## Mean nearest-neighbour distance, density and formation energy calculated for crystals that contain nickel

Using the unnamed code, the mean nearest-neighbour distance, density and formation energy of the 13 crystals that contain nickel collected in this table were computed with r2SCAN+rVV10. No calculation is involved in the mean atomic mass, which follows from the composition given by the formula.

```
crystal       structure  mean nearest-neighbour distance (Å)  density (g/cm³)  mean atomic mass (u)  formation energy (eV/atom)
LaNiBi     half-Heusler                                2.889             9.09                   136                     −0.7635
NiAu5Sn6            R-3                                2.695            11.30                   146                     −0.1465
Nb3Ni             Pm-3n                                2.603             8.67                    84                     −0.0685
Al3NiCuPt          Amm2                                2.505             8.33                    66                     −0.5150
VNi4Mo             Pmmn                                2.499             9.22                    64                     −0.1438
Hf3Ni2Si3          Cmcm                                2.437            10.24                    92                     −0.9231
CrNi4              I4/m                                2.432             9.17                    57                      0.0874
NiPdSi2          Pmn2_1                                2.332             6.90                    55                     −0.4554
Ni2Si             P-62m                                2.316             7.57                    48                     −0.5395
GaNi7P2          I4/mmm                                2.268             7.97                    54                     −0.4682
NiPdB            P4/nbm                                2.122             9.61                    59                     −0.1431
NiO2          CdI2 type                                1.856             5.22                    30                     −0.9287
NiO2             rutile                                1.837             5.82                    30                     −0.8218
```

Moving to entries with a larger mean nearest-neighbour distance, one usually finds that the mean atomic mass is higher as well. This does not hold for Al3NiCuPt compared with Hf3Ni2Si3. With a larger mean nearest-neighbour distance, 2.505 Å versus 2.437 Å, Al3NiCuPt nonetheless has a lower mean atomic mass, 66 u versus 92 u. The tendency is also broken by NiPdSi2 and NiPdB, since NiPdSi2, despite its larger mean nearest-neighbour distance (2.332 Å, compared with 2.122 Å for NiPdB), has a mean atomic mass of 55 u, which is lower than the 59 u of NiPdB. With 2.889 Å, LaNiBi shows the largest mean nearest-neighbour distance in the table, while the smallest mean nearest-neighbour distance, 1.837 Å, belongs to NiO2 (rutile).